Results for crystals of space group P3m1: elastic constant C11, mean nearest-neighbour distance, bulk modulus and elastic constant C13

This table collects elastic constant C11, mean nearest-neighbour distance, bulk modulus and elastic constant C13 for 13 crystals of space group P3m1, all obtained from PET-OMAD-S calculations in UPET 0.3.1.

\begin{tabular}{lrrrr}
\hline
crystal & C11 (GPa) & mean nearest-neighbour distance (Å) & bulk modulus (GPa) & C13 (GPa) \\
\hline
ZrNbCN & 459.3 & 2.23 & 251.01 & 129 \\
HfNb2CN2 & 446.6 & 2.21 & 264.85 & 204 \\
TaNb2MoC2 & 397.9 & 2.15 & 218.64 & 141 \\
Si3GeSnC3 & 221.6 & 1.96 & 138.35 & 84 \\
In2CS & 132.0 & 2.28 & 69.34 & 30 \\
GaB2Sb3 & 131.1 & 2.32 & 77.45 & 46 \\
Zn2CdS3 & 108.0 & 2.35 & 68.83 & 45 \\
Ga2SbP & 103.8 & 2.43 & 60.84 & 29 \\
CuAgPdBi & 96.8 & 2.70 & 93.11 & 97 \\
MgSnPbSe3 & 80.3 & 2.87 & 52.79 & 43 \\
ZnCdSe2 & 79.2 & 2.49 & 55.44 & 38 \\
Hg2TeS & 61.9 & 2.61 & 46.72 & 34 \\
BaSrHgBi2 & 52.6 & 3.21 & 30.93 & 16 \\
\hline
\end{tabular}

The extremes of mean nearest-neighbour distance are 3.21 Å for BaSrHgBi2 and 1.96 Å for Si3GeSnC3. As a rule, the elastic constant C11 is lower for the crystals whose mean nearest-neighbour distance is larger. One exception is ZrNbCN against Si3GeSnC3: ZrNbCN has the larger mean nearest-neighbour distance (2.23 Å against 1.96 Å), yet its elastic constant C11 is higher (459.3 GPa against 221.6 GPa).